Elastic constant C44 and minimum optical phonon frequency of crystals that contain aluminium

For this table I ran UPET with PET-OMAD-S on 12 crystals that contain aluminium and took their elastic constant C44 and minimum optical phonon frequency from the output.

| crystal | C44 (GPa) | min. optical phonon at Γ (cm⁻¹) |
|---|---|---|
| AlIn4As3N2 (R3m) | 19.99 | 27 |
| NbAlRu2 (Heusler) | 123.39 | 205 |
| Al3Ru2 (I4/mmm) | 109.19 | 143 |
| YAlRh3 (cubic perovskite) | 15.17 | -103 |
| Al4Ag3 (I4/mmm) | 36.24 | 59 |
| InAlSb2 (R3m) | 22.04 | 44 |
| YAlN2 (R3m) | 21.18 | 143 |
| ScAl2InN4 (I-4) | 95.50 | 170 |
| Al3Ga2Sb4As (R3m) | 24.91 | 33 |
| V2Al (I4/mmm) | 83.76 | 260 |
| Ti2AlRu (P4/mmm) | 80.23 | 171 |
| TiAlAgRu (F-43m) | 67.50 | 131 |

V2Al comes out on top in minimum optical phonon frequency at 260 cm⁻¹, while YAlRh3 sits at the bottom with -103 cm⁻¹. There is a loose tendency for crystals with a higher minimum optical phonon frequency to have a higher elastic constant C44 too. Compare YAlN2 with Al4Ag3. The minimum optical phonon frequency of YAlN2 is 143 cm⁻¹, that of Al4Ag3 59 cm⁻¹, but the elastic constant C44 of YAlN2, 21.18 GPa, is lower than that of Al4Ag3, 36.24 GPa. If you see a negative frequency in the table, please read it as an imaginary one. I take that as a sign that the structure is not stable in this form.